Computed elastic constant C11, longitudinal speed of sound, shear modulus and mean nearest-neighbour distance for a set of crystals with the rock-salt structure

For 15 crystals with the rock-salt structure, the elastic constant C11, longitudinal speed of sound, shear modulus and mean nearest-neighbour distance were calculated with PET-OMAD-S, using UPET 0.3.1. The results are gathered in the table below.

```
crystal	C11 (GPa)	longitudinal speed of sound (km/s)	shear modulus (GPa)	mean nearest-neighbour distance (Å)
NbN	688	8.24	168.0	2.190
YSe	201	4.25	24.1	2.845
HfP	366	4.91	65.1	2.592
ZnS	151	5.47	49.0	2.509
ZrN	530	7.51	134.1	2.275
CuSe	195	4.36	23.4	2.521
CsH	24	2.23	6.6	3.127
PbTe	115	2.82	19.8	3.220
YSb	160	4.31	35.5	3.057
ZnTe	117	3.49	21.8	2.830
BaTe	73	3.11	15.7	3.472
HfC	514	5.84	160.0	2.305
TiP	329	7.50	75.4	2.465
CdSe	124	3.87	30.3	2.815
TaN	729	6.11	152.6	2.187
```

The mean nearest-neighbour distance of BaTe, 3.472 Å, is the largest in the table, while that of TaN, 2.187 Å, is the smallest. Crystals with a higher longitudinal speed of sound tend to have a smaller mean nearest-neighbour distance. An exception is ZrN. Its longitudinal speed of sound (7.51 km/s) is higher than that of TaN (6.11 km/s), while its mean nearest-neighbour distance (2.275 Å) is larger than that of TaN (2.187 Å).